### Surface energy and band gap for films that contain sulfur

The following table gives surface energy and band gap for 12 films that contain sulfur. These are calculated values, obtained with GPAW 26.7.0 at the PBE level.

```
crystal           crystal structure    film  surface energy (J/m²)  band gap (eV)
LiCrSeS(11-20)                  R3m   3.6 Å                  0.489            0.0
KNiS2(001)                     C2/c   5.1 Å                  0.357            0.0
In4SeS5(100)                     C2  19.5 Å                  0.330            0.5
GaCuS2(100)                  Pmn2_1   3.8 Å                  0.248            1.1
Pb5Se2S3(010)                  Immm  12.2 Å                  0.132            1.2
ZnCd2S3(11-20)                 P3m1   8.1 Å                  0.317            1.8
Zn2CdSeS2(100)                 Imm2   8.0 Å                  0.321            1.8
CdS(11-20)                NiAs type   3.8 Å                  0.110            1.9
CdPbSeS(11-20)                  R3m   4.1 Å                  0.136            1.9
InAgS2(110)                   I-42d   4.2 Å                  0.279            2.0
MgCd2SeS2(11-20)               P3m1   6.3 Å                  0.407            2.0
SrS(001)                  rock salt  12.1 Å                  0.382            2.6
```

The band gap shows no clear dependence on the surface energy in these results. Splitting the table, the 5 crystals that contain cadmium give a mean band gap of 1.9 eV and the others 1.1 eV.